Calculated Fermi velocity, density of states near the Fermi level and volume per atom of crystals that contain niobium

We report calculated Fermi velocity, density of states near the Fermi level and volume per atom for 7 crystals that contain niobium. Calculations used PBE in VASP 6.6.1.

```
crystal,structure,mean Fermi velocity (×10⁵ m/s),DOS within 0.2 eV of the Fermi level (states/eV per atom),volume per atom (Å³)
NbAlAgRu,F-43m,2.4,1.0,16.0
ZrNbCu2,Amm2,1.9,1.0,16.4
NbMn2Al,Heusler,2.2,0.8,13.5
TaNbW2,P2/m,5.5,0.7,17.0
NbAlRhRu,P4mm,4.0,0.7,14.8
ScNbH2,Pmmm,3.2,0.5,11.6
TiNbC2,R-3m,6.1,0.3,10.7
```

TaNbW2 has the largest volume per atom in the table (17.0 Å³), and TiNbC2 has the smallest volume per atom (10.7 Å³). The data show a general trend of density of states near the Fermi level rising with volume per atom. Compared with NbAlAgRu, TaNbW2 has a larger volume per atom (17.0 Å³ against 16.0 Å³), while its density of states near the Fermi level is lower (0.7 states/eV per atom against 1.0 states/eV per atom). As PBE tends to overestimate volumes slightly, the calculated densities are expected to be slightly low.